**Results for crystals that contain oxygen: density and mean nearest-neighbour distance**

The values below are density and mean nearest-neighbour distance of 7 crystals that contain oxygen, computed with PET-OMAD-S+D3(BJ) as implemented in UPET. The column for mean atomic mass is derived from the formula alone.

| crystal | structure | mean atomic mass (u) | density (g/cm³) | mean nearest-neighbour distance (Å) |
|---|---|---|---|---|
| TiSO5 | Pnma | 22.85 | 2.801 | 1.56 |
| ZrMo2O8 | P-3m1 | 37.37 | 3.936 | 1.78 |
| ZrTe2O8 | P-3m1 | 43.13 | 4.123 | 1.87 |
| YNbO4 | C2/m | 40.97 | 4.555 | 1.96 |
| BaTiO3 | R3m | 46.64 | 6.241 | 2.06 |
| Zr3HfO8 | Pmm2 | 48.35 | 7.426 | 2.06 |
| BaCaTi2O6 | Fm-3m | 36.91 | 5.225 | 2.10 |

Of all entries, BaCaTi2O6 has the largest mean nearest-neighbour distance, 2.10 Å, and TiSO5 the smallest, 1.56 Å. Most crystals with a larger mean nearest-neighbour distance also show a higher density, although the pattern is not strict. BaCaTi2O6 has a larger mean nearest-neighbour distance than Zr3HfO8 (2.10 Å against 2.06 Å), yet its density is lower: 5.225 g/cm³ against 7.426 g/cm³.